For 11 crystals of three elements, maximum atomic spin moments were calculated with vdW-DF2 in SIESTA. The table sums up what came out. Structural relaxation was done separately and earlier, with PBE. The mean atomic mass in the table is not a calculated result. It follows directly from the formula.

| crystal | max. spin moment of an atom (μB) | mean atomic mass (u) |
|---|---|---|
| MnCdTe2 (R3m) | 4.7 | 106 |
| CrInO3 (R3c) | 2.8 | 43 |
| Co8Ni3Ir3 (P3m1) | 1.8 | 87 |
| NaVO2 (C2/m) | 1.6 | 26 |
| CrCoGe2 (P2_1) | 1.0 | 64 |
| VNiSi (half-Heusler) | 0.9 | 46 |
| La2NiO4 (I4/mmm) | 0.9 | 57 |
| HfVN2 (Ama2) | 0.8 | 64 |
| YTiO3 (R-3c) | 0.8 | 37 |
| CoPtSi (P3m1) | 0.7 | 94 |
| Co6WMo (P-6m2) | 0.4 | 79 |

The largest maximum atomic spin moment in the table belongs to MnCdTe2, at 4.7 μB, and the smallest to Co6WMo, at 0.4 μB. There is no obvious pattern connecting mean atomic mass with maximum atomic spin moment in the table.